## Computed lattice parameter a, minimum optical phonon frequency and maximum zone-centre phonon frequency without LO shift for crystals of space group Pmm2 that contain nitrogen

The table lists the lattice parameter a, minimum optical phonon frequency and maximum zone-centre phonon frequency without LO shift of 13 crystals of space group Pmm2 that contain nitrogen. All values were calculated with MACE-MPA-0 in MACE 0.3.16.

```
crystal	a (Å)	min. optical phonon at Γ (cm⁻¹)	max. phonon at Γ, no LO shift (cm⁻¹)
VMoN2	2.77	170	499.5
RuWCN	2.85	34	495.5
TaNbN2	2.86	158	581.7
NbMoN2	2.87	176	554.3
TaMoN2	2.88	144	567.8
HfTiNb2N4	3.03	125	606.9
Sc3Al2GaN6	3.06	-70	673.5
HfTa3W2N6	3.07	-76	527.4
HfTa3Cr2N6	3.10	-53	538.7
LuSc6AlN8	3.18	-167	645.8
ZrHf2NbN4	3.19	59	488.8
GaSbAsN	3.41	-100	385.7
In5BN6	3.43	-513	935.6
```

As a rule, a higher minimum optical phonon frequency comes with a smaller lattice parameter a here, with some exceptions. Compare TaMoN2 and RuWCN. The minimum optical phonon frequency is 144 cm⁻¹ for TaMoN2 and 34 cm⁻¹ for RuWCN, so TaMoN2 has the higher minimum optical phonon frequency. Still, its lattice parameter a of 2.88 Å is larger than the 2.85 Å of RuWCN. ZrHf2NbN4 and Sc3Al2GaN6 are another exception. ZrHf2NbN4 has the higher minimum optical phonon frequency (59 cm⁻¹ against -70 cm⁻¹), yet its lattice parameter a is larger than that of Sc3Al2GaN6: 3.19 Å against 3.06 Å. Read any negative entry as an imaginary frequency. A mode like that tells us this form of the structure is not stable.